# Volume per atom and density of states near the Fermi level of crystals that contain copper: calculated values

The following table presents the volume per atom and density of states near the Fermi level of 9 crystals that contain copper, as calculated with vdW-DF-cx using SIESTA 5.4.2.

```json
[
  {"crystal": "CuC2S2N2 (P-1)", "volume per atom (Å³)": 16.670, "DOS within 0.2 eV of the Fermi level (states/eV per atom)": 0.298},
  {"crystal": "CoCuSn8 (C222)", "volume per atom (Å³)": 23.307, "DOS within 0.2 eV of the Fermi level (states/eV per atom)": 0.512},
  {"crystal": "CuAu2Sn (Pmm2)", "volume per atom (Å³)": 17.618, "DOS within 0.2 eV of the Fermi level (states/eV per atom)": 0.287},
  {"crystal": "CoCu2 (I4/mmm)", "volume per atom (Å³)": 11.176, "DOS within 0.2 eV of the Fermi level (states/eV per atom)": 0.845},
  {"crystal": "AlCu6Ge (Pmm2)", "volume per atom (Å³)": 12.339, "DOS within 0.2 eV of the Fermi level (states/eV per atom)": 0.278},
  {"crystal": "Cu3Au (Cu3Au type)", "volume per atom (Å³)": 13.046, "DOS within 0.2 eV of the Fermi level (states/eV per atom)": 0.284},
  {"crystal": "InCuAgRu (Pmmm)", "volume per atom (Å³)": 15.541, "DOS within 0.2 eV of the Fermi level (states/eV per atom)": 0.771},
  {"crystal": "ZnCu (CsCl type)", "volume per atom (Å³)": 12.341, "DOS within 0.2 eV of the Fermi level (states/eV per atom)": 0.239},
  {"crystal": "AlCuNCl (R3m)", "volume per atom (Å³)": 15.630, "DOS within 0.2 eV of the Fermi level (states/eV per atom)": 0.468}
]
```

The density of states near the Fermi level ranges from 0.239 states/eV per atom for ZnCu to 0.845 states/eV per atom for CoCu2. Within this table, the volume per atom and the density of states near the Fermi level show no clear relation to each other. InCuAgRu and AlCuNCl have nearly the same volume per atom, 15.541 Å³ and 15.630 Å³, yet their densities of states near the Fermi level differ clearly, at 0.771 states/eV per atom and 0.468 states/eV per atom.